The table below lists the change in volume per atom, density of states near the Fermi level and distance to the site's neighbours of 6 point defects in crystals that contain nickel, calculated with WC in SIESTA 5.4.2.

| crystal | crystal structure | defect | change in volume (%) | DOS within 0.4 eV of the Fermi level (states/eV per atom) | mean distance to neighbours (Å) |
|---|---|---|---|---|---|
| TiNi2PdSi4 | Pm | 25% Al | 1.36 | 0.6 | 2.6638 |
| Co3Ni4Pt | P4/mmm | 25% Cu | 1.04 | 1.2 | 2.5780 |
| FeNi | Fmmm | 25% Cu | 0.74 | 0.8 | 2.4918 |
| Co3Ni2Cu | P-3m1 | 16.7% Fe | 0.61 | 1.0 | 2.4777 |
| NiSb3 | Im-3 | 25% Fe | -1.28 | 0.4 | 2.5235 |
| SrNi4O8 | R-3m | 25% Co | -2.83 | 0.6 | 1.8793 |

As a rule, though not in every case, the change in volume per atom is larger where the distance to the site's neighbours is larger. NiSb3 with 25% Fe and FeNi with 25% Cu go against this tendency. NiSb3 with 25% Fe has the larger distance to the site's neighbours (2.5235 Å against 2.4918 Å), yet its change in volume per atom is smaller (-1.28 % against 0.74 %). The largest change in volume per atom in the table belongs to TiNi2PdSi4 with 25% Al, at 1.36 %, and the smallest to SrNi4O8 with 25% Co, at -2.83 %.